**Calculated ionisation energy and band gap of films that contain oxygen**

For 10 films that contain oxygen, the ionisation energy and band gap were calculated with LDA. The calculations were run in VASP 6.6.1, and the results are collected in the table. The calculations were done on structures that had previously been relaxed with PBEsol.

| crystal | crystal structure | film | ionisation energy (eV) | band gap (eV) |
|---|---|---|---|---|
| GeSnO4(010) | Cmmm | 9.8 Å | 7.48 | 0.921 |
| MgSnO2(010) | P2_1/m | 7.0 Å | 4.88 | 1.676 |
| AlInO3(11-20) | R3c | 10.3 Å | 6.97 | 1.824 |
| TiO2(010) | Pbca | 9.2 Å | 8.22 | 2.520 |
| Y2SO2(11-20) | P-3m1 | 3.8 Å | 5.24 | 2.562 |
| Ca3Mo3Se4O8(001) | – | 8 Å, Se at the surface | 5.93 | 0.925 |
| ZrO2(100) | P4_2/nmc | 10.8 Å | 6.13 | 3.404 |
| Si3SeO5(110) | – | 11 Å, Se at the surface | 6.64 | 2.378 |
| Si2N2O(010) | Cmc2_1 | 5.5 Å | 6.65 | 2.573 |
| TaVO5(010) | P2_1/m | 7.4 Å | 6.93 | 1.631 |

For ZrO2(100), a band gap of 3.404 eV is calculated, which is the largest in the table. The smallest band gap is that of GeSnO4(010), 0.921 eV. In this table, ionisation energy and band gap do not appear to be related in any clear way.